For 11 films with (11-20) faces, the ionisation energy, band gap and electron affinity were computed at the PBE level with GPAW. The table gives the results.

<table>
<tr><th>crystal</th><th>crystal structure</th><th>film</th><th>ionisation energy (eV)</th><th>band gap (eV)</th><th>electron affinity (eV)</th></tr>
<tr><td>LiHF2(11-20)</td><td>R-3m</td><td>9.1 Å</td><td>8.33</td><td>7.5</td><td>0.838</td></tr>
<tr><td>Cs2PtI3Cl3(11-20)</td><td>R3m</td><td>8.0 Å</td><td>6.00</td><td>1.4</td><td>4.598</td></tr>
<tr><td>SrCaBr4(11-20)</td><td>R-3m</td><td>7.8 Å</td><td>5.65</td><td>3.5</td><td>2.196</td></tr>
<tr><td>ZnSnN2(11-20)</td><td>R3m</td><td>3.4 Å</td><td>5.52</td><td>1.1</td><td>4.414</td></tr>
<tr><td>ZnTe(11-20)</td><td>wurtzite</td><td>6.5 Å</td><td>5.49</td><td>2.1</td><td>3.432</td></tr>
<tr><td>Mg2AsI(11-20)</td><td>R3m</td><td>8.8 Å</td><td>5.08</td><td>1.3</td><td>3.740</td></tr>
<tr><td>AlInSbAs(11-20)</td><td>R3m</td><td>3.9 Å</td><td>4.96</td><td>1.1</td><td>3.872</td></tr>
<tr><td>Al2InSb2As(11-20)</td><td>P3m1</td><td>8.7 Å</td><td>4.87</td><td>0.9</td><td>3.976</td></tr>
<tr><td>InCuO2(11-20)</td><td>P6_3/mmc</td><td>6.7 Å</td><td>4.76</td><td>0.3</td><td>4.463</td></tr>
<tr><td>B2PN(11-20)</td><td>P3m1</td><td>8.7 Å</td><td>4.74</td><td>0.8</td><td>3.894</td></tr>
<tr><td>MnCdTe2(11-20)</td><td>R3m</td><td>9.2 Å</td><td>4.71</td><td>0.5</td><td>4.237</td></tr>
</table>

The ionisation energy and the band gap tend to move together. Where the ionisation energy is higher, the band gap is mostly larger too. ZnSnN2(11-20) and Mg2AsI(11-20) go against this tendency. ZnSnN2(11-20) has the higher ionisation energy (5.52 eV against 5.08 eV), yet its band gap, 1.1 eV, is smaller than that of Mg2AsI(11-20), 1.3 eV. No crystal in the table exceeds the ionisation energy of LiHF2(11-20), and none falls below that of MnCdTe2(11-20).